# Results for crystals of space group P-6: bulk modulus, mean nearest-neighbour distance, Young's modulus and density

Listed below are 8 crystals of space group P-6 with their bulk modulus, mean nearest-neighbour distance, Young's modulus and density. All values were calculated with r2SCAN, using the unnamed code.

```
crystal     bulk modulus (GPa)  mean nearest-neighbour distance (Å)  Young's modulus (GPa)  density (g/cm³)
Ta2WN3                   329.7                               2.0690                 383.02           14.540
Ta2NbN3                  313.2                               2.0787                 476.84           12.050
Ta2MoN3                  311.0                               2.0646                 370.38           12.338
Ta2VN3                   298.6                               2.0491                 450.71           11.804
Hf3Si3N8                 171.3                               1.8246                 127.44            6.460
Hf3Sn3N8                 128.0                               2.0340                  68.74            7.092
Sr6AlGaN6                 65.4                               2.1612                  98.59            4.369
Ba3Na3BiP2                31.5                               3.1950                  49.55            4.416
```

The tendency is for the Young's modulus to be higher in crystals whose bulk modulus is higher. Ta2WN3 and Ta2NbN3 are an exception. The bulk modulus of Ta2WN3, 329.7 GPa, exceeds that of Ta2NbN3, 313.2 GPa, yet the Young's modulus of Ta2WN3 is lower: 383.02 GPa against 476.84 GPa.